**Table of maximum atomic spin moment and gap between filled and empty levels for point defects in crystals that contain silicon**

This table gives the maximum atomic spin moment and gap between filled and empty levels for 11 point defects in crystals that contain silicon. The values come from calculations with PBE+D3, done in CP2K. The crystal structures had been relaxed with r2SCAN before these calculations.

```
crystal     crystal structure                                      defect  max. spin moment of an atom (μB)  gap between filled and empty levels (eV)
SiGe3O8                    C2  Ge vacancy (site 2 of 2), cell of 23 atoms                             0.944                                      1.15
Si5GeN8                    Pm                   C-doped, cell of 28 atoms                             0.801                                      0.65
K2SiF6                  Fm-3m                 F vacancy, cell of 35 atoms                             0.754                                      1.62
SiGe2SnO8                  P2  Ge vacancy (site 2 of 2), cell of 23 atoms                             0.740                                      0.09
SiGe5N8                   I-4                                     6.25% O                             0.713                                      0.02
Si5C3                   P-43m            C interstitial, cell of 33 atoms                             0.689                                      0.20
Si3Ge2SnN8                 C2                  Ga-doped, cell of 28 atoms                             0.606                                      0.05
Si2GeN4                  Imma                   C-doped, cell of 28 atoms                             0.544                                      0.00
Mg2SiSnN4                  Pc   N vacancy (site 1 of 4), cell of 31 atoms                             0.361                                      0.27
SiO2                   P3_221                  Al-doped, cell of 27 atoms                             0.224                                      0.00
ZnCdSiGeO6                 R3                  Al-doped, cell of 40 atoms                             0.096                                      0.00
```

- In most cases, a larger maximum atomic spin moment goes with a larger gap between filled and empty levels.
- SiGe5N8 with 6.25% O does not fit the pattern when set beside the N vacancy in Mg2SiSnN4. Its maximum atomic spin moment is larger (0.713 μB against 0.361 μB). Its gap between filled and empty levels is smaller (0.02 eV against 0.27 eV).
- Compare the F vacancy in K2SiF6 with the Ge vacancy in SiGe2SnO8. Their values of maximum atomic spin moment are close, at 0.754 μB and 0.740 μB. Their values of gap between filled and empty levels are not: 1.62 eV and 0.09 eV.